## Tabulated net spin moment per atom, formation energy and volume per atom for crystals that contain silver

For 16 crystals that contain silver, the net spin moment per atom, formation energy and volume per atom were computed with VASP 6.6.1 using PBE+U. The values are collected in the table below. Unlike the other columns, the mean atomic mass requires no calculation, since it is fixed by the formula.

```json
[
  {"crystal": "Eu2Ag2Pb", "structure": "P4_2/mnm", "net moment per atom (μB)": 2.9, "mean atomic mass (u)": 145.37, "formation energy (eV/atom)": -0.36, "volume per atom (Å³)": 29.2},
  {"crystal": "CsCoAgF4", "structure": "P2_1/c", "net moment per atom (μB)": 0.4, "mean atomic mass (u)": 53.67, "formation energy (eV/atom)": -2.18, "volume per atom (Å³)": 22.3},
  {"crystal": "Eu6Cu15Ag8", "structure": "Fm-3m", "net moment per atom (μB)": 1.5, "mean atomic mass (u)": 94.07, "formation energy (eV/atom)": -0.07, "volume per atom (Å³)": 18.5},
  {"crystal": "SrVAgF6", "structure": "P-31c", "net moment per atom (μB)": 0.2, "mean atomic mass (u)": 40.05, "formation energy (eV/atom)": -3.12, "volume per atom (Å³)": 16.5},
  {"crystal": "CoAgF4", "structure": "P2_13", "net moment per atom (μB)": 0.7, "mean atomic mass (u)": 40.47, "formation energy (eV/atom)": -1.60, "volume per atom (Å³)": 15.8},
  {"crystal": "Ni2AgBiO4", "structure": "C2/m", "net moment per atom (μB)": 0.2, "mean atomic mass (u)": 62.28, "formation energy (eV/atom)": -0.97, "volume per atom (Å³)": 15.4},
  {"crystal": "Cr2Cu3Ag8O10", "structure": "Cm", "net moment per atom (μB)": 0.3, "mean atomic mass (u)": 57.29, "formation energy (eV/atom)": -0.71, "volume per atom (Å³)": 14.8},
  {"crystal": "Fe2Ag2B2O7", "structure": "Cc", "net moment per atom (μB)": 0.0, "mean atomic mass (u)": 35.46, "formation energy (eV/atom)": -1.75, "volume per atom (Å³)": 14.7},
  {"crystal": "MnFeAg2F7", "structure": "Imma", "net moment per atom (μB)": 0.0, "mean atomic mass (u)": 41.77, "formation energy (eV/atom)": -2.23, "volume per atom (Å³)": 14.7},
  {"crystal": "CoAg2P2O7", "structure": "C2/c", "net moment per atom (μB)": 0.0, "mean atomic mass (u)": 37.38, "formation energy (eV/atom)": -1.92, "volume per atom (Å³)": 14.6},
  {"crystal": "CaNiAgF6", "structure": "P-31c", "net moment per atom (μB)": 0.1, "mean atomic mass (u)": 35.63, "formation energy (eV/atom)": -2.62, "volume per atom (Å³)": 14.3},
  {"crystal": "Li2MnAg3F8", "structure": "P1", "net moment per atom (μB)": 0.3, "mean atomic mass (u)": 38.89, "formation energy (eV/atom)": -2.20, "volume per atom (Å³)": 13.9},
  {"crystal": "LiCrAg2O3", "structure": "P4_2/mnm", "net moment per atom (μB)": 0.0, "mean atomic mass (u)": 46.10, "formation energy (eV/atom)": -1.15, "volume per atom (Å³)": 13.8},
  {"crystal": "MnAg2O2F", "structure": "P-3m1", "net moment per atom (μB)": 0.7, "mean atomic mass (u)": 53.61, "formation energy (eV/atom)": -1.25, "volume per atom (Å³)": 12.9},
  {"crystal": "LiCr2AgO4", "structure": "P6_3/mmc", "net moment per atom (μB)": 0.8, "mean atomic mass (u)": 35.35, "formation energy (eV/atom)": -1.96, "volume per atom (Å³)": 11.9},
  {"crystal": "V7AgO12", "structure": "C2/m", "net moment per atom (μB)": 0.0, "mean atomic mass (u)": 32.82, "formation energy (eV/atom)": -2.22, "volume per atom (Å³)": 10.8}
]
```

No crystal in the table exceeds Eu6Cu15Ag8 in formation energy (-0.07 eV/atom), and none falls below SrVAgF6 (-3.12 eV/atom). Broadly speaking, formation energy and mean atomic mass move together: the crystals whose formation energy is higher mostly show a higher mean atomic mass. Counter to this trend, the formation energy of Fe2Ag2B2O7 (-1.75 eV/atom) is higher than that of MnFeAg2F7 (-2.23 eV/atom), and yet the mean atomic mass of Fe2Ag2B2O7 (35.46 u) is lower than that of MnFeAg2F7 (41.77 u). In the case of LiCr2AgO4 and SrVAgF6, the trend fails as well. With -1.96 eV/atom, the formation energy of LiCr2AgO4 is higher than that of SrVAgF6 (-3.12 eV/atom), whereas the mean atomic mass of LiCr2AgO4, at 35.35 u, is lower than the 40.05 u of SrVAgF6. Taken together, the 7 crystals that contain fluorine reach a mean formation energy of -2.17 eV/atom. For the remaining crystals the mean is -1.23 eV/atom.

Some of the crystals considered here exist only on paper. The calculations say nothing about whether each can be made.